The values in this table come from PBEsol calculations in GPAW and cover the bulk modulus, effective hole mass and shear modulus of 8 crystals of space group Imm2 that contain phosphorus.

| crystal | bulk modulus (GPa) | hole mass (mₑ) | shear modulus (GPa) |
|---|---|---|---|
| AlIn2As2P | 65.64 | 0.11 | 31.97 |
| Al3SbAsP | 69.28 | 0.24 | 36.52 |
| Al5As4P | 75.06 | 0.41 | 40.48 |
| Al3In2AsP4 | 76.01 | 0.39 | 38.66 |
| Al3As2P | 76.96 | 0.27 | 41.31 |
| Al3In2P5 | 78.99 | 0.28 | 39.87 |
| Al2InP3 | 80.50 | 0.32 | 40.82 |
| Al3AsP2 | 81.81 | 0.31 | 43.39 |

In general, the bulk modulus rises with the shear modulus, although not in every case. Al5As4P departs from this tendency: its shear modulus is higher than that of Al3In2AsP4 (40.48 GPa against 38.66 GPa), yet its bulk modulus is lower (75.06 GPa against 76.01 GPa). The highest bulk modulus belongs to Al3AsP2 (81.81 GPa), the lowest to AlIn2As2P (65.64 GPa).